**Crystals of space group R-3: longitudinal speed of sound, bulk modulus, elastic constant C13 and maximum zone-centre phonon frequency without LO shift**

Set: 13 crystals of space group R-3. Quantities: longitudinal speed of sound, bulk modulus, elastic constant C13 and maximum zone-centre phonon frequency without LO shift. Source: MACE-MPA-0 calculations in MACE 0.3.16.

\begin{tabular}{lrrrr}
\hline
crystal & longitudinal speed of sound (km/s) & bulk modulus (GPa) & C13 (GPa) & max. phonon at Γ, no LO shift (cm⁻¹) \\
\hline
LaZn2SbO6 & 5.7 & 126.89 & 83 & 637.8 \\
Sr2LaIrO6 & 4.9 & 115.07 & 78 & 674.9 \\
ZnSnCl6 & 3.3 & 18.95 & 15 & 307.3 \\
Li2PtOsO6 & 5.4 & 137.75 & 102 & 653.2 \\
TaNbAg2O6 & 5.8 & 164.19 & 123 & 867.5 \\
Co2Te3 & 3.9 & 71.38 & 43 & 210.9 \\
LaCu3S3 & 4.5 & 65.80 & 42 & 298.9 \\
Na2TaNbO6 & 6.0 & 133.59 & 81 & 908.4 \\
Li16Ta2As8O & 4.3 & 38.71 & 22 & 396.4 \\
Cr3FeS8 & 6.5 & 89.92 & 54 & 328.1 \\
La2TiPbO6 & 4.7 & 96.69 & 44 & 611.4 \\
Zr8O13 & 6.1 & 149.90 & 138 & 592.2 \\
MgGeS3 & 5.5 & 69.60 & 38 & 326.0 \\
\hline
\end{tabular}

A higher maximum zone-centre phonon frequency without LO shift usually goes with a higher bulk modulus in this table. Not all pairs follow the trend. Sr2LaIrO6 has a higher maximum zone-centre phonon frequency without LO shift than Zr8O13 (674.9 cm⁻¹ vs. 592.2 cm⁻¹). Its bulk modulus is lower, though: 115.07 GPa vs. 149.90 GPa.